A comparison of elastic constant C13, elastic constant C33 and shear modulus among crystals of three elements

Here we give the elastic constant C13, elastic constant C33 and shear modulus for 15 crystals of three elements. These are calculated values, obtained with SG4 in VASP.

```
crystal            C13 (GPa)  C33 (GPa)  shear modulus (GPa)
ScCuSe2 (I-42d)           63      78.38                    5
AlAgTe2 (P-4m2)           43      66.40                   15
Ga2TeSe2 (I4_1md)          9      39.32                   16
Ga2TeS2 (I4_1md)          12      51.25                   20
Ga2In5Sb7 (R3m)           27      80.66                   21
Ga2In5As7 (R3m)           35     111.09                   27
Sc2AlGa (P4/mmm)          74      97.85                   39
Sc2GaAg (P4/mmm)          76     116.59                   40
Sc2GaCu (P4/mmm)          75     125.64                   47
Sc2ZnGa (P4/mmm)          71     113.50                   49
Ga2In5N7 (R3m)            88     282.04                   57
MgGeN2 (I-42d)           139     174.52                   78
Ca2MgO3 (P-3m1)           66     249.61                   80
HfCdN2 (I4_1/amd)        138     207.10                   94
Al2CoRu (P4/mmm)         143     343.05                  120
```

Al2CoRu has the highest shear modulus in the set, at 120 GPa, while the lowest shear modulus belongs to ScCuSe2, at 5 GPa. There is a general trend for the elastic constant C33 and the shear modulus to rise together, although it does not hold for every crystal. The trend has exceptions. ScCuSe2 has a higher elastic constant C33 than Ga2TeSe2 (78.38 GPa against 39.32 GPa), yet its shear modulus, 5 GPa, is lower than that of Ga2TeSe2, 16 GPa. If we split the table into crystals that contain tellurium and those that do not, the 3 in the first group have a mean shear modulus of 17 GPa and the rest a mean of 55 GPa.